# Table of maximum shift of a host atom, gap between filled and empty levels and outward shift of the neighbours: point defects in crystals that contain nitrogen

Below are maximum shift of a host atom, gap between filled and empty levels and outward shift of the neighbours of 9 point defects in crystals that contain nitrogen, all computed with r2SCAN in VASP 6.6.1.

| crystal | crystal structure | defect | max. shift of a host atom (Å) | gap between filled and empty levels (eV) | mean outward shift of neighbours (Å) |
|---|---|---|---|---|---|
| SiGe5N8 | Pm | Si-on-Ge antisite (site 5 of 5), cell of 28 atoms | 0.09 | 3.1 | -0.08 |
| YScAlInN4 | P2/m | Y-on-Sc antisite, cell of 32 atoms | 0.08 | 1.9 | 0.07 |
| YSc4N5 | C2/m | Y-on-Sc antisite (site 2 of 2), cell of 30 atoms | 0.07 | 0.4 | 0.06 |
| AlIn5N6 | P3m1 | In vacancy (site 1 of 5), cell of 35 atoms | 0.21 | 0.1 | 0.21 |
| YSc4GaN6 | P2/m | N vacancy (site 1 of 4), cell of 23 atoms | 0.18 | 0.0 | 0.07 |
| ScGaN2 | Imma | Ga vacancy (site 1 of 2), cell of 31 atoms | 0.26 | 0.0 | 0.11 |
| ZnGeN2 | R-3m | Ge vacancy, cell of 27 atoms | 0.23 | 0.0 | 0.22 |
| InN | zinc blende | N vacancy, cell of 31 atoms | 0.04 | 0.0 | -0.04 |
| YSc2InN4 | P2/m | N vacancy (next to 2 In, 3 Sc and 1 Y), cell of 31 atoms | 0.14 | 0.0 | 0.04 |

Of all entries, the Ga vacancy in ScGaN2 has the largest maximum shift of a host atom (0.26 Å) and the N vacancy in InN the smallest (0.04 Å). As outward shift of the neighbours rises, maximum shift of a host atom mostly rises too. The Y-on-Sc antisite in YScAlInN4 and the N vacancy in YSc2InN4 break the pattern. The outward shift of the neighbours of the Y-on-Sc antisite in YScAlInN4 is larger (0.07 Å against 0.04 Å), but its maximum shift of a host atom is smaller (0.08 Å against 0.14 Å).